Crystals that contain calcium: mean nearest-neighbour distance, minimum optical phonon frequency and maximum zone-centre phonon frequency without LO shift

The table below holds 8 crystals that contain calcium. Its columns give the mean nearest-neighbour distance, minimum optical phonon frequency and maximum zone-centre phonon frequency without LO shift. The values come from calculations with PBE+D4 in CP2K. The mean atomic mass follows from the formula, not from the calculations.

| crystal | mean atomic mass (u) | mean nearest-neighbour distance (Å) | min. optical phonon at Γ (cm⁻¹) | max. phonon at Γ, no LO shift (cm⁻¹) |
|---|---|---|---|---|
| SrCaSbI (P4/mmm) | 94 | 3.18 | 40.8 | 169.53 |
| CaCdI4 (P2/m) | 110 | 3.04 | 40.7 | 204.86 |
| CaAl2 (cubic Laves) | 31 | 2.97 | 180.7 | 354.24 |
| CaCdBr4 (P2/m) | 79 | 2.83 | 48.6 | 226.31 |
| Ca4Sb2O (I4/mmm) | 60 | 2.68 | 79.9 | 337.87 |
| CaCuTeO (Pmmm) | 62 | 2.38 | -148.4 | 382.90 |
| CaAg2H2Cl2 (P4/mmm) | 47 | 2.33 | -826.6 | 1658.35 |
| CaCuSeO (Pmmm) | 50 | 2.29 | -160.7 | 393.03 |

Of all crystals in the table, CaAg2H2Cl2 has the highest maximum zone-centre phonon frequency without LO shift, at 1658.35 cm⁻¹. The lowest maximum zone-centre phonon frequency without LO shift belongs to SrCaSbI, at 169.53 cm⁻¹. Look at the mean nearest-neighbour distance and the maximum zone-centre phonon frequency without LO shift side by side. Where the mean nearest-neighbour distance is larger, the maximum zone-centre phonon frequency without LO shift is mostly lower. One exception is CaAl2 against CaCdBr4. CaAl2 has the larger mean nearest-neighbour distance (2.97 Å against 2.83 Å). Yet its maximum zone-centre phonon frequency without LO shift is higher: 354.24 cm⁻¹ against 226.31 cm⁻¹. Negative values in the phonon table are not physical frequencies. They represent imaginary frequencies. An imaginary frequency tells us that the structure cannot remain stable as it is. Calculations of this kind do not show whether all of these crystals can be made. Some of them exist only on paper.